Here you find 6 point defects in crystals that contain aluminium, each with its density of states near the Fermi level and outward shift of the neighbours. These numbers come from r2SCAN calculations run in GPAW.

```json
[
  {"crystal": "Al2Rh", "crystal structure": "P4/mmm", "defect": "Rh vacancy, cell of 23 atoms", "DOS within 0.4 eV of the Fermi level (states/eV per atom)": 0.362, "mean outward shift of neighbours (Å)": 0.0},
  {"crystal": "AlGaCu", "crystal structure": "half-Heusler", "defect": "Cu vacancy, cell of 23 atoms", "DOS within 0.4 eV of the Fermi level (states/eV per atom)": 0.292, "mean outward shift of neighbours (Å)": -0.1},
  {"crystal": "NaAlSi", "crystal structure": "P4/nmm", "defect": "Na vacancy, cell of 23 atoms", "DOS within 0.4 eV of the Fermi level (states/eV per atom)": 0.181, "mean outward shift of neighbours (Å)": -0.1},
  {"crystal": "Ta3Al5", "crystal structure": "P4/mmm", "defect": "Ta vacancy (site 1 of 3), cell of 31 atoms", "DOS within 0.4 eV of the Fermi level (states/eV per atom)": 0.459, "mean outward shift of neighbours (Å)": 0.0},
  {"crystal": "YAl2", "crystal structure": "cubic Laves", "defect": "Al vacancy, cell of 23 atoms", "DOS within 0.4 eV of the Fermi level (states/eV per atom)": 0.559, "mean outward shift of neighbours (Å)": 0.0},
  {"crystal": "Nb3Al", "crystal structure": "Pm-3n", "defect": "Nb-on-Al antisite, cell of 32 atoms", "DOS within 0.4 eV of the Fermi level (states/eV per atom)": 1.073, "mean outward shift of neighbours (Å)": 0.0}
]
```

On the whole, a higher density of states near the Fermi level tends to come with a larger outward shift of the neighbours. Of all crystals here, the Na vacancy in NaAlSi comes out with the lowest density of states near the Fermi level, 0.181 states/eV per atom. At the other end is the Nb-on-Al antisite in Nb3Al, with 1.073 states/eV per atom.